# Crystals that contain lithium: calculated net spin moment per atom, formation energy and volume per atom

Here we look at 9 crystals that contain lithium. Their net spin moment per atom, formation energy and volume per atom, given in the table, come from calculations with PBE carried out in VASP. The mean atomic mass is fixed by the formula, so it is not among the calculated results.

| crystal | net moment per atom (μB) | mean atomic mass (u) | formation energy (eV/atom) | volume per atom (Å³) |
|---|---|---|---|---|
| LiMg6CrO8 (P4/mmm) | 0.19 | 20.8 | -2.520 | 9.4 |
| Li2TaOsO6 (R3) | 0.27 | 48.1 | -1.984 | 10.6 |
| NaLiNi4O6 (P-3m1) | 0.50 | 30.1 | -1.014 | 9.3 |
| Li3Ni11As7 (Pm) | 0.00 | 56.7 | -0.402 | 13.4 |
| LiFe3Co3SiGe3 (R3m) | 0.54 | 54.3 | -0.245 | 12.3 |
| Li2CoSn (P-3m1) | 0.08 | 47.9 | -0.094 | 16.6 |
| Li4Co3Si (R32) | 0.35 | 29.1 | -0.008 | 12.7 |
| LiFePb4 (I4/mcm) | 0.00 | 148.6 | 0.108 | 24.6 |
| Li4V2Ga (Pbam) | 0.00 | 28.5 | 0.317 | 18.4 |

A similar volume per atom does not guarantee a similar net spin moment per atom. For LiMg6CrO8 and NaLiNi4O6 the volume per atom is 9.4 Å³ and 9.3 Å³, but the net spin moment per atom is 0.19 μB and 0.50 μB. If we order the crystals by volume per atom, the net spin moment per atom mostly decreases along the list, so a larger volume per atom tends to come with a smaller net spin moment per atom. One exception is LiFe3Co3SiGe3 compared with LiMg6CrO8. Its volume per atom of 12.3 Å³ exceeds the 9.4 Å³ of LiMg6CrO8, while its net spin moment per atom of 0.54 μB is larger than the 0.19 μB of LiMg6CrO8.

The calculations use PBE, which usually gives slightly larger volumes than measured and therefore slightly lower densities. We should add that calculations like these do not establish that all of the crystals can be made. Some of them exist only on paper.